## Calculated degree of spin polarisation near the Fermi level, density of states near the Fermi level and maximum atomic spin moment of crystals that contain oxygen

Calculations with TPSS in VASP 6.6.1 gave the degree of spin polarisation near the Fermi level, density of states near the Fermi level and maximum atomic spin moment of 7 crystals that contain oxygen. These values are collected in the table. All structures had first been relaxed with r2SCAN.

| crystal | degree of spin polarisation (%) | DOS within 0.2 eV of the Fermi level (states/eV per atom) | max. spin moment of an atom (μB) |
|---|---|---|---|
| InCuSn2O6 (Amm2) | 77.8 | 0.290 | 0.11 |
| AlRuBi2O6 (R-3) | 96.0 | 0.424 | 0.72 |
| Ca2VO4 (I4/mmm) | 85.9 | 0.298 | 0.78 |
| LuFe2BiO6 (P4/mmm) | 66.2 | 0.548 | 2.58 |
| Ca2TaFeO6 (P4/mmm) | 48.2 | 0.278 | 3.19 |
| Sr2TaFeO6 (P4/mmm) | 50.5 | 0.248 | 3.39 |
| Ba2TaFeO6 (P4/mmm) | 55.2 | 0.230 | 3.58 |

In most pairs of crystals, the one with the larger maximum atomic spin moment has the lower degree of spin polarisation near the Fermi level. Check Ba2TaFeO6 and Ca2TaFeO6 for yourself. Ba2TaFeO6 has the larger maximum atomic spin moment (3.58 μB, against 3.19 μB for Ca2TaFeO6), yet its degree of spin polarisation near the Fermi level (55.2 %) is higher than that of Ca2TaFeO6 (48.2 %).

AlRuBi2O6 has the highest degree of spin polarisation near the Fermi level in the table, at 96.0 %. Ca2TaFeO6 has the lowest, at 48.2 %. The degree of spin polarisation near the Fermi level rises steadily down the group: Ca2TaFeO6 48.2 %, Sr2TaFeO6 50.5 %, Ba2TaFeO6 55.2 %.